Crystals of space group P4/mmm that contain oxygen: degrees of spin polarisation near the Fermi level

This table contains 7 crystals of space group P4/mmm that contain oxygen with their degrees of spin polarisation near the Fermi level, calculated with r2SCAN in VASP 6.6.1. Input structures: relaxed with LDA. The mean atomic mass listed for each crystal follows directly from its formula.

```
crystal    degree of spin polarisation (%)  mean atomic mass (u)
TiCrPb2O6                              100                 61.03
Ba2TaRuO6                               77                 65.27
TiMnPb2O6                               71                 61.32
Ba2TaFeO6                               58                 60.74
SrZrFe2O6                               49                 38.65
SrFeSO2                                 10                 41.50
SrFe2PbO6                                9                 50.25
```

A higher mean atomic mass mostly goes with a higher degree of spin polarisation near the Fermi level. One exception: mean atomic mass is 50.25 u for SrFe2PbO6 and 38.65 u for SrZrFe2O6, while degree of spin polarisation near the Fermi level is 9 % for SrFe2PbO6 and 49 % for SrZrFe2O6, so the degree of spin polarisation near the Fermi level of SrFe2PbO6 is lower despite its higher mean atomic mass.